## Crystals of space group I4/mmm that contain aluminium: elastic constant C13, heat capacity at 300 K, longitudinal speed of sound and volume per atom

For this part of the report, 14 crystals of space group I4/mmm that contain aluminium were calculated with PET-OMAD-S in UPET, and their elastic constant C13, heat capacity at 300 K, longitudinal speed of sound and volume per atom are given in the table.

\begin{tabular}{lrrrr}
\hline
crystal & C13 (GPa) & isobaric heat capacity at 300 K (J/(K·mol of atoms)) & longitudinal speed of sound (km/s) & volume per atom (Å³) \\
\hline
Al2GaN3 & 176.26 & 18 & 9.7 & 8.68 \\
Al3Ru2 & 122.54 & 22 & 6.6 & 13.43 \\
Sc2AlN3 & 121.22 & 19 & 10.0 & 10.33 \\
Sc3AlN4 & 120.23 & 19 & 10.0 & 10.52 \\
Al3Ag & 59.30 & 25 & 5.0 & 16.39 \\
Al4Cu & 58.62 & 23 & 5.8 & 14.90 \\
TiAl4 & 51.84 & 23 & 6.5 & 16.06 \\
HfAl3 & 49.44 & 23 & 5.8 & 16.95 \\
TaAl3 & 46.52 & 23 & 5.8 & 15.58 \\
TiAl3 & 42.48 & 22 & 7.8 & 15.60 \\
VAl3 & 42.11 & 22 & 7.9 & 14.39 \\
NbAl3 & 35.81 & 23 & 7.0 & 15.66 \\
SrAl4 & 33.88 & 23 & 4.8 & 21.75 \\
BaAl4 & 33.45 & 24 & 4.9 & 22.94 \\
\hline
\end{tabular}

Crystals with a larger volume per atom tended to have a lower elastic constant C13. The trend was broken by Al3Ag and VAl3: although the volume per atom of Al3Ag (16.39 Å³) was larger than that of VAl3 (14.39 Å³), its elastic constant C13 (59.30 GPa) was higher than that of VAl3 (42.11 GPa).